10 crystals of four elements, each with its volume per atom and Debye temperature. The numbers come from my PBEsol calculations in GPAW 26.7.0.

```json
[
  {"crystal": "LiGaSeS", "structure": "Cm", "volume per atom (Å³)": 21.472, "elastic Debye temperature (K)": 253},
  {"crystal": "Zn2Cd2SeS3", "structure": "P3m1", "volume per atom (Å³)": 22.653, "elastic Debye temperature (K)": 254},
  {"crystal": "Ga2CdGeAs4", "structure": "I-42m", "volume per atom (Å³)": 23.987, "elastic Debye temperature (K)": 291},
  {"crystal": "Mg2InCuS4", "structure": "I-42m", "volume per atom (Å³)": 21.648, "elastic Debye temperature (K)": 298},
  {"crystal": "Al4GaInAs6", "structure": "C222", "volume per atom (Å³)": 23.736, "elastic Debye temperature (K)": 338},
  {"crystal": "Li2Zn2AsP", "structure": "P-4m2", "volume per atom (Å³)": 16.160, "elastic Debye temperature (K)": 439},
  {"crystal": "Zn2Si2AsP3", "structure": "C2", "volume per atom (Å³)": 19.369, "elastic Debye temperature (K)": 456},
  {"crystal": "CaSbAsO6", "structure": "P312", "volume per atom (Å³)": 12.484, "elastic Debye temperature (K)": 495},
  {"crystal": "Rb2BiAsO6", "structure": "Fm-3m", "volume per atom (Å³)": 13.458, "elastic Debye temperature (K)": 496},
  {"crystal": "WMoSiGe3", "structure": "Amm2", "volume per atom (Å³)": 14.499, "elastic Debye temperature (K)": 537}
]
```

Of all entries, WMoSiGe3 has the highest Debye temperature (537 K) and LiGaSeS the lowest (253 K). A higher Debye temperature tends to go with a smaller volume per atom, though not in every case. Al4GaInAs6 and LiGaSeS go against this. Al4GaInAs6 has the higher Debye temperature (338 K against 253 K), yet its volume per atom is larger: 23.736 Å³ against 21.472 Å³. 3 crystals contain sulfur. Their Debye temperature averages 268 K, against 436 K for the remaining ones.